# Change in volume per atom and maximum gap near the Fermi level calculated for phosphorus-doped crystals

For each of 9 phosphorus-doped crystals, the following table gives the change in volume per atom and maximum gap near the Fermi level as calculated with r2SCAN in VASP 6.6.1.

```
crystal     crystal structure                                                              defect  change in volume (%)  max. gap near the Fermi level (eV)
MgO                 rock salt                                           P-doped, cell of 32 atoms                  7.30                                3.79
Al4In3As7                 R3m                                           P-doped, cell of 42 atoms                 -0.52                                1.20
K2SeS2                 Cmc2_1                                           P-doped, cell of 30 atoms                  0.24                                1.02
Al2GaIn3N6                 Cm                                           P-doped, cell of 24 atoms                  5.00                                0.43
Ag2O                    Pn-3m                                           P-doped, cell of 24 atoms                  4.33                                0.34
Si2GeSn                   R3m                                           P-doped, cell of 28 atoms                 -0.35                                0.34
Ga3InAs4                 P3m1                                           P-doped, cell of 48 atoms                 -0.50                                0.33
Si7Sn                   P-43m                                           P-doped, cell of 32 atoms                 -0.71                                0.27
Si7Ge                   P-42m  P-doped, +2.4% biaxial strain in the (001) plane, cell of 32 atoms                 -1.29                                0.24
```

There is a general tendency for the maximum gap near the Fermi level to be larger where the change in volume per atom is larger. Compared with P-doped Al4In3As7, P-doped Ag2O has a larger change in volume per atom (4.33 % vs. -0.52 %) and still a smaller maximum gap near the Fermi level (0.34 eV vs. 1.20 eV), contrary to the trend. The smallest change in volume per atom is found for P-doped Si7Ge (-1.29 %), the largest change in volume per atom for P-doped MgO (7.30 %). A mean change in volume per atom of -0.78 % is found for the 3 entries that contain silicon, while the remaining entries give 2.64 %.